This table covers 14 point defects in crystals that contain barium and gives substitution energy, change in volume per atom, density of states near the Fermi level and distance to the site's neighbours for each. The values come from r2SCAN calculations run in the unnamed plane-wave code.

```
crystal,crystal structure,defect,substitution energy (eV),change in volume (%),DOS within 0.4 eV of the Fermi level (states/eV per atom),mean distance to neighbours (Å)
Ba6Bi3O2,I4/mmm,"Mo-doped, cell of 33 atoms",5.290,0.321,0.52,3.7741
BaPd2As2,I4/mmm,"Sr-doped, cell of 25 atoms",-0.016,-1.412,0.45,3.4659
BaGa6Ir,P4/mmm,"La-doped, cell of 32 atoms",-0.803,-1.623,0.36,3.4099
BaPtSi3,I4mm,"Ca-doped, cell of 25 atoms",-0.056,-2.122,0.30,3.3075
BaIn9Ir2,P6/mmm,"Cd-doped, cell of 24 atoms",0.079,-0.436,0.20,3.1546
BaMg2Ge2,I4/mmm,"Pb-doped, cell of 25 atoms",1.085,2.094,0.35,2.9601
BaMgAgGe2,I-4m2,"In-doped, cell of 45 atoms",0.314,1.080,0.27,2.8310
Ba3Al3Ga2,P6_3/mmc,"Li-doped, cell of 32 atoms",1.410,1.049,0.44,2.6889
Ba2MgGa7,P-4m2,"Ag-doped, cell of 40 atoms",0.294,-0.451,0.29,2.6641
Ba3Zn2Au2P4,P-3m1,"Ag-doped, cell of 44 atoms",0.382,0.240,0.08,2.6483
ThBaTe4,C2/m,"S-doped, cell of 36 atoms",-0.252,-0.927,0.11,2.4705
BaCu6As2,P4/mmm,"Ge-doped, cell of 36 atoms",0.876,0.135,0.30,2.4387
Ba2ZrNbO6,P4/mmm,"F-doped, cell of 40 atoms",0.695,0.708,0.23,2.2200
Ba2TiNbO6,P4/mmm,"N-doped, cell of 30 atoms",3.378,0.636,0.19,1.9068
```

Crystals with a larger distance to the site's neighbours tend to have a higher density of states near the Fermi level. Exceptions exist. Take Cd-doped BaIn9Ir2: its distance to the site's neighbours, 3.1546 Å, is larger than that of Ge-doped BaCu6As2, 2.4387 Å. Yet its density of states near the Fermi level, 0.20 states/eV per atom, is lower than that of Ge-doped BaCu6As2, 0.30 states/eV per atom. The density of states near the Fermi level ranges from 0.08 states/eV per atom for Ag-doped Ba3Zn2Au2P4 to 0.52 states/eV per atom for Mo-doped Ba6Bi3O2. Defects are treated as neutral. Atoms are exchanged with the pure elements, and the energies refer to that.